## Poisson's ratio, shear modulus and formation energy of crystals of space group Cmm2 from calculation

For 6 crystals of space group Cmm2, we calculated the Poisson's ratio, shear modulus and formation energy with PBE, using VASP. The results are given below.

```
crystal        Poisson's ratio  shear modulus (GPa)  formation energy (eV/atom)
Na3LiBr2Cl2               0.40                    4                     −1.6864
TiTaW2                    0.35                   70                      0.0059
CdHg3Te2Se2               0.35                   13                     −0.2598
MgZn2CdTe2Se2             0.32                   18                     −0.6629
NbW2Mo3                   0.30                  117                     −0.0359
Ga2In2SbP3                0.26                   33                     −0.2076
```

The highest formation energy in the set belongs to TiTaW2, at 0.0059 eV/atom, while Na3LiBr2Cl2 has the lowest formation energy, at −1.6864 eV/atom. The shear modulus mostly increases together with the formation energy. The trend does not hold for TiTaW2 and NbW2Mo3. Although the formation energy of TiTaW2 is higher (0.0059 eV/atom compared with −0.0359 eV/atom), its shear modulus is lower, at 70 GPa against 117 GPa.